I calculated the estimated Vickers hardness and density of 8 crystals that contain antimony with PET-OMat-S. The program used was UPET. The results are collected in the table.

| crystal | structure | estimated Vickers hardness (GPa) | density (g/cm³) |
|---|---|---|---|
| Al3GaIn2SbAs5 | Cm | 4.79 | 4.577 |
| B2SbAs | P-4m2 | 14.06 | 5.609 |
| Ga3BSbP3 | P3m1 | 5.34 | 4.467 |
| AlGa5Sb6 | Cm | 4.17 | 5.089 |
| Al2In4Sb3As3 | Cm | 3.38 | 4.975 |
| Al2GaSbP2 | Imm2 | 5.60 | 3.597 |
| AlIn6Sb4P3 | R3m | 3.33 | 4.932 |
| Al3SbAsP | Imm2 | 5.35 | 3.467 |

The table spans values of the density from 3.467 g/cm³ to 5.609 g/cm³. The top value is found for B2SbAs. The bottom value is found for Al3SbAsP. Knowing the density of a crystal in this table does not help much to guess its estimated Vickers hardness. A mean density of 4.116 g/cm³ is found for the 4 crystals that contain phosphorus. The remaining crystals give a mean of 5.062 g/cm³.

The calculations say nothing about whether a crystal can be made. Some of the crystals in this list are only on paper.